The following table contains the densities of states near the Fermi level of 10 crystals that contain carbon. These values were obtained by calculation with r2SCAN, run in VASP. These calculations were based on structures that had earlier been relaxed with PBE. The mean atomic mass was determined from the chemical formula and not from the calculations.

```
crystal	DOS within 0.2 eV of the Fermi level (states/eV per atom)	mean atomic mass (u)
Hf4AlCdC2 (P-6m2)	0.38	109.67
Cu3CS (Amm2)	0.49	46.94
Zr4AlCdC2 (P-6m2)	0.51	66.04
Mo2AlC (P6_3/mmc)	0.46	57.72
Ta2Nb2MoC5 (R-3m)	0.38	70.37
TiTa2NbC4 (P2/m)	0.31	68.84
MgAl2GeC (P3m1)	0.17	32.58
Zn6Cu2CO (P4/mmm)	0.24	54.74
Ti4AlCdC2 (P-6m2)	0.46	44.36
Ru4GeC3 (R3m)	0.66	64.12
```

The mean atomic mass and the density of states near the Fermi level did not appear to be related in any clear way for these crystals. No crystal in the table exceeded Ru4GeC3 in density of states near the Fermi level (0.66 states/eV per atom), and none fell below MgAl2GeC (0.17 states/eV per atom).